**Crystals of space group Cm, minimum direct gaps**

I calculated the minimum direct gaps of 11 crystals of space group Cm with AM05 in Quantum ESPRESSO, and the table below lists the results. I used structures relaxed with PBE as input for these calculations. The mean atomic mass is not a result of the calculations. It follows directly from the formula.

```
crystal     minimum direct gap (eV)  mean atomic mass (u)
Si5Ge6Sn                      0.300                 57.91
AlGa3O6                       2.519                 33.21
Tl6SbAsO6                     1.271                108.50
Ga4As3P                       0.400                 66.83
Mg3ZnSe4                      1.958                 56.77
Sc2AlGa3N6                    1.872                 34.18
Al4As3P                       1.707                 45.46
Al2GaAs2P                     1.520                 50.75
Tl6BiSbO6                     1.513                118.07
Mg3ZnO4                       2.489                 25.29
ScAlO3                        4.085                 23.99
```

Where the mean atomic mass is higher, the minimum direct gap tends to be smaller, with some exceptions. An exception I find is Tl6BiSbO6, whose mean atomic mass (118.07 u) is higher than that of Si5Ge6Sn (57.91 u) while its minimum direct gap (1.513 eV) is larger than that of Si5Ge6Sn (0.300 eV). Another case that does not fit is Mg3ZnSe4 compared with Al4As3P. The mean atomic mass of Mg3ZnSe4 is higher (56.77 u for Mg3ZnSe4, 45.46 u for Al4As3P), while its minimum direct gap is larger (1.958 eV for Mg3ZnSe4, 1.707 eV for Al4As3P). Keep in mind that calculations of this kind do not establish that the crystals can be made. Some exist only on paper.